Here we collect the lattice parameter a and density of 7 crystals of space group P-3m1 that contain nitrogen. The values come from calculations with PET-MAD-S 1.6+D3(BJ), run in UPET 0.3.1. The mean atomic mass is set by the formula of each crystal. The calculations do not affect it.

\begin{tabular}{lrrr}
\hline
crystal & mean atomic mass (u) & a (Å) & density (g/cm³) \\
\hline
Sc2AlN3 & 26 & 3.063 & 4.34 \\
YIn2N3 & 60 & 3.354 & 7.66 \\
YInN2 & 58 & 3.379 & 7.16 \\
Y2InN3 & 56 & 3.419 & 6.73 \\
Ca2HN & 24 & 3.464 & 2.49 \\
ScAl2N3 & 23 & 3.468 & 3.57 \\
Ca2NCl & 32 & 3.570 & 2.88 \\
\hline
\end{tabular}

Of all crystals here, Ca2NCl has the largest lattice parameter a, with 3.570 Å. At the other end is Sc2AlN3, with 3.063 Å. The density tends to fall as the lattice parameter a rises. When the lattice parameter a is larger, the density is mostly lower. YInN2 and Sc2AlN3 go against this trend. YInN2 has the larger lattice parameter a of the two, 3.379 Å against 3.063 Å. Yet its density is higher: 7.16 g/cm³ against 4.34 g/cm³.